**Point defects in crystals that contain zirconium: substitution energy and change in volume per atom**

The table lists the substitution energy and change in volume per atom of 12 point defects in crystals that contain zirconium, calculated with r2SCAN in the unnamed code.

```
crystal     crystal structure                      defect  substitution energy (eV)  change in volume (%)
ZrHfC                  Pmn2_1  Mo-doped, cell of 24 atoms                     0.818                 −1.83
Zr2HfTiSi4                 Pm   W-doped, cell of 32 atoms                     2.181                 −1.77
ZrO2                 P4_2/nmc  Nb-doped, cell of 24 atoms                     3.317                 −0.71
ZrTe                  WC type  Ti-doped, cell of 36 atoms                     0.795                 −0.58
Zr2InC               P6_3/mmc  Sn-doped, cell of 32 atoms                    −0.421                 −0.25
ZrWMo2Si4                Pmm2  Ta-doped, cell of 32 atoms                    −0.563                  0.03
ZrN                 rock salt   O-doped, cell of 32 atoms                    −1.468                  0.17
ZrHfSn                  P-62m  Na-doped, cell of 27 atoms                     1.499                  0.26
ZrV2              cubic Laves  Ru-doped, cell of 24 atoms                    −2.457                  0.35
Zr7HfN8                  C2/m  Bi-doped, cell of 32 atoms                     7.648                  2.28
Zr2CN                    R-3m  Cl-doped, cell of 28 atoms                     3.010                  3.36
ZrTi4N5                  C2/m  Pb-doped, cell of 30 atoms                     8.527                  4.75
```

The change in volume per atom and the substitution energy show no clear relation in this table. Crystals that contain nitrogen (4 of them) reach a mean change in volume per atom of 2.64 %, against −0.56 % for the rest. We treat the defects as neutral and take the pure elements as the source and sink of exchanged atoms.